### Calculated outward shift of the neighbours and density of states near the Fermi level of point defects in crystals that contain tantalum

The outward shift of the neighbours and density of states near the Fermi level of the 10 point defects in crystals that contain tantalum in the following table are calculated values, obtained with PBEsol as implemented in GPAW.

| crystal | crystal structure | defect | mean outward shift of neighbours (Å) | DOS within 0.4 eV of the Fermi level (states/eV per atom) |
|---|---|---|---|---|
| TiTaNbC3 | P3m1 | Ti-on-Nb antisite, cell of 24 atoms | -0.021 | 0.3 |
| Ta2Be | I4/mcm | Be vacancy, cell of 23 atoms | 0.015 | 0.8 |
| TiTa2WSi4 | Pmm2 | Ta-on-Ti antisite, cell of 32 atoms | 0.015 | 0.5 |
| ZrTa2C3 | P-3m1 | Ta-on-Zr antisite, cell of 24 atoms | -0.045 | 0.3 |
| TiTaC | P3m1 | Ti-on-Ta antisite, cell of 27 atoms | -0.004 | 0.8 |
| TaWMo2P4 | Amm2 | Mo vacancy (site 1 of 2), cell of 23 atoms | -0.060 | 0.3 |
| TaNbW2C4 | P3m1 | Nb-on-Ta antisite, cell of 32 atoms | 0.007 | 0.4 |
| TaBe12 | I4/mmm | Ta-on-Be antisite (14-fold site), cell of 26 atoms | 0.111 | 0.2 |
| TaVC | P3m1 | V-on-Ta antisite, cell of 27 atoms | -0.025 | 0.5 |
| TaWMo | I4mm | Mo-on-Ta antisite, cell of 27 atoms | -0.019 | 0.4 |

Across these entries, the density of states near the Fermi level does not follow the outward shift of the neighbours in any recognizable way.